**The maximum atomic spin moment and maximum gap near the Fermi level of point defects in crystals that contain oxygen, as calculated**

The table below gives the maximum atomic spin moment and maximum gap near the Fermi level of 11 point defects in crystals that contain oxygen, as calculated with rev-vdW-DF2 in VASP. Before these calculations, the structures were relaxed with PBEsol.

| crystal | crystal structure | defect | max. spin moment of an atom (μB) | max. gap near the Fermi level (eV) |
|---|---|---|---|---|
| NaScO2 | R-3m | Sc vacancy, cell of 27 atoms | 0.30 | 4.266 |
| GeSn3O8 | Cmmm | Sn vacancy (site 2 of 2), cell of 23 atoms | 0.47 | 1.299 |
| HfO2 | P2_1/c | Cu-doped, cell of 24 atoms | 0.37 | 3.619 |
| TeSO6 | R-3 | Nb-doped, cell of 32 atoms | 0.06 | 1.534 |
| SrO2 | Cmcm | Sc-doped, cell of 48 atoms | 0.51 | 2.023 |
| SiO2 | C2 | Si vacancy (site 1 of 2), cell of 35 atoms | 0.55 | 3.478 |
| Zn3CdSn2O8 | Pm | Zn vacancy (site 1 of 3), cell of 27 atoms | 0.00 | 1.215 |
| MgZnO2 | P-4m2 | Zn vacancy, cell of 31 atoms | 0.26 | 2.177 |
| TiMnO3 | R3c | Ag-doped, cell of 40 atoms | 4.15 | 0.611 |
| ScZnInO4 | R3m | Zn vacancy, cell of 48 atoms | 0.24 | 1.994 |
| NbVO5 | Cc | Cu interstitial, cell of 29 atoms | 0.61 | 0.601 |

The maximum atomic spin moment is largest for Ag-doped TiMnO3 (4.15 μB) and smallest for the Zn vacancy in Zn3CdSn2O8 (0.00 μB). When the crystals are compared by maximum gap near the Fermi level and by maximum atomic spin moment, no clear connection between the two is found. For Ag-doped TiMnO3 and the Cu interstitial in NbVO5, the maximum gap near the Fermi level is nearly the same, 0.611 eV against 0.601 eV. Their maximum atomic spin moments, however, are clearly different, 4.15 μB against 0.61 μB.